**Computed Debye temperature and Poisson's ratio in crystals of three elements**

The table below lists the Debye temperature and Poisson's ratio of 16 crystals of three elements. I calculated all values with PET-OMat-S in UPET 0.3.1.

| crystal | structure | elastic Debye temperature (K) | Poisson's ratio |
|---|---|---|---|
| HgSn2Se3 | P-3m1 | 104.38 | 0.42 |
| Ga8AuSb | C222 | 141.52 | 0.41 |
| TiPt6Si2 | P-6 | 227.12 | 0.40 |
| AlCu6Bi | Pmm2 | 245.95 | 0.37 |
| TiCoSn | P6_3/mmc | 300.18 | 0.36 |
| CoPtSi2 | P4mm | 369.65 | 0.34 |
| Al5RhW2 | P4/mmm | 385.24 | 0.31 |
| K4SeS | R-3m | 198.74 | 0.31 |
| NiPtRu2 | C2/m | 412.23 | 0.30 |
| Zr2Hf2N3 | R3m | 425.61 | 0.29 |
| TiNbCo4 | P4_122 | 505.34 | 0.27 |
| ZrVN2 | P4/mmm | 680.31 | 0.26 |
| TaNb5As6 | Amm2 | 420.61 | 0.26 |
| Al6As5P | Cm | 402.58 | 0.26 |
| KMgF3 | cubic perovskite | 525.61 | 0.24 |
| B5As2N3 | Imm2 | 942.20 | 0.17 |

No crystal in the table has a Debye temperature above that of B5As2N3 (942.20 K) or below that of HgSn2Se3 (104.38 K). On the whole, Poisson's ratio falls as Debye temperature rises in this table, though not in every case. Compare Zr2Hf2N3 with Al6As5P: with Debye temperature values of 425.61 K and 402.58 K, the Debye temperature of Zr2Hf2N3 is higher. Its Poisson's ratio, however, is higher, at 0.29 against 0.26. Averaged over the 3 crystals that contain nitrogen, the Debye temperature is 682.71 K, against 326.09 K for the rest.